Below are 15 films with (110) faces. For each, the ionisation energy and minimum direct gap were calculated with PBE0@PBE, using GPAW. The geometries were not relaxed with the same method. They had been relaxed with PBE in advance.

| crystal | crystal structure | film | ionisation energy (eV) | minimum direct gap (eV) |
|---|---|---|---|---|
| SiO2(110) | I-4 | 12.5 Å | 9.92 | 6.396 |
| Na2LiGaAs2(110) | Cmce | 13.9 Å | 4.85 | 1.988 |
| TlI(110) | rock salt | 7.6 Å | 6.10 | 3.471 |
| Cs2GeF6(110) | Fm-3m | 6.5 Å | 10.21 | 8.990 |
| GaP(110) | zinc blende | 9.7 Å | 6.11 | 3.082 |
| Ca3BN3(110) | P4/mmm | 12.6 Å | 3.88 | 2.416 |
| B7As2P5(110) | – | 11 Å, As at the surface | 6.00 | 2.916 |
| AgGaS2(110) | I-42d | 4.1 Å | 7.55 | 4.479 |
| HfGeTe4(110) | Cmc2_1 | 11.5 Å | 5.44 | 1.682 |
| AlB2P3(110) | Cmc2_1 | 10.3 Å | 5.90 | 3.019 |
| GaN(110) | zinc blende | 4.8 Å | 6.81 | 3.357 |
| InAs(110) | – | 13 Å, As at the surface | 5.54 | 1.474 |
| SrS(110) | rock salt | 10.7 Å | 5.13 | 3.644 |
| CsKSnCl6(110) | F-43m | 7.4 Å | 8.60 | 4.879 |
| KI(110) | CsCl type | 6.1 Å | 6.20 | 4.757 |

The minimum direct gap and the ionisation energy tend to rise together. Where the minimum direct gap is larger, the ionisation energy is mostly higher too. Not every pair follows this. SrS(110) has a minimum direct gap of 3.644 eV, and B7As2P5(110) one of 2.916 eV. The ionisation energy of SrS(110) is lower, however, at 5.13 eV compared with 6.00 eV.